# Ionisation energy, mean nearest-neighbour distance and surface energy across films that contain oxygen

What follows is a table of 10 films that contain oxygen. The ionisation energy, mean nearest-neighbour distance and surface energy in it were calculated at the PBEsol level with GPAW 26.7.0.

```
crystal         crystal structure    film  ionisation energy (eV)  mean nearest-neighbour distance (Å)  surface energy (J/m²)
TaAgO3(11-20)                R-3c   8.2 Å                     5.9                                 2.00                  1.134
Na2O(111)            antifluorite   9.6 Å                     3.1                                 2.40                  0.372
NiWO4(001)                   P2/c   7.4 Å                     6.3                                 1.84                  1.390
MgO(001)                rock salt   4.2 Å                     5.3                                 2.11                  1.014
Nb2O5(010)                   Pmmn  19.3 Å                     5.8                                 1.84                  0.742
Ba2CaMoO6(110)              Fm-3m  11.8 Å                     5.0                                 2.11                  0.899
SiGeN2O(010)                   Cc   5.6 Å                     6.4                                 1.69                  1.902
YClO(100)                  P4/nmm   3.9 Å                     7.3                                 2.36                  0.430
SrO(110)                rock salt   5.4 Å                     2.9                                 2.48                  1.416
Cs2O(11-20)                  R-3m   6.2 Å                     2.4                                 2.62                  0.223
```

In this set, Cs2O(11-20) has the largest mean nearest-neighbour distance, 2.62 Å, and SiGeN2O(010) the smallest, 1.69 Å. As a rough rule, crystals with a higher ionisation energy here tend to have a smaller mean nearest-neighbour distance, though not in every case. YClO(100) and Nb2O5(010) go against the trend. The ionisation energy is higher for YClO(100) (7.3 eV versus 5.8 eV), but the mean nearest-neighbour distance of YClO(100) (2.36 Å) is larger than that of Nb2O5(010) (1.84 Å).